Defect formation energy and maximum gap near the Fermi level for a set of fluorine vacancies

The table lists 11 fluorine vacancies with their defect formation energy and maximum gap near the Fermi level. We calculate all values with r2SCAN in the unnamed plane-wave code.

| crystal | crystal structure | defect | defect formation energy (eV) | max. gap near the Fermi level (eV) |
|---|---|---|---|---|
| LiF | rock salt | F vacancy, cell of 31 atoms | 1.2 | 6.24 |
| CaF2 | Pnma | F vacancy (3-fold site), cell of 23 atoms | 0.7 | 5.78 |
| NaMgF3 | Pnma | F vacancy (4-fold site), cell of 39 atoms | 7.2 | 5.68 |
| RbBe2BO3F2 | R32 | F vacancy, cell of 35 atoms | 7.0 | 4.90 |
| LuSc2F9 | Cmmm | F vacancy (site 3 of 4), cell of 23 atoms | 6.8 | 4.66 |
| ZnF2 | P4_2/mnm | F vacancy, cell of 23 atoms | 5.9 | 3.22 |
| CuGeF6 | P-1 | F vacancy (site 2 of 3), cell of 31 atoms | 3.8 | 1.83 |
| CdPtF6 | R-3 | F vacancy, cell of 31 atoms | 3.5 | 1.59 |
| LaH2F | P6/mmm | F vacancy, cell of 31 atoms | 6.7 | 1.59 |
| CsHgF3 | P4/mmm | F vacancy (site 1 of 2), +2% biaxial strain in the (001) plane, cell of 29 atoms | 3.5 | 1.02 |
| CrF3 | R-3c | F vacancy, cell of 31 atoms | 5.2 | 0.48 |

The maximum gap near the Fermi level neither rises nor falls in any clear way with the defect formation energy here. Compare the F vacancy in LuSc2F9 with the F vacancy in LaH2F. The defect formation energy is almost equal (6.8 eV and 6.7 eV). The maximum gap near the Fermi level is not (4.66 eV and 1.59 eV). The F vacancy in LiF has the largest maximum gap near the Fermi level in the table, at 6.24 eV. The F vacancy in CrF3 has the smallest, at 0.48 eV. We treat the defects as neutral. The energies refer to atoms exchanged with the pure elements.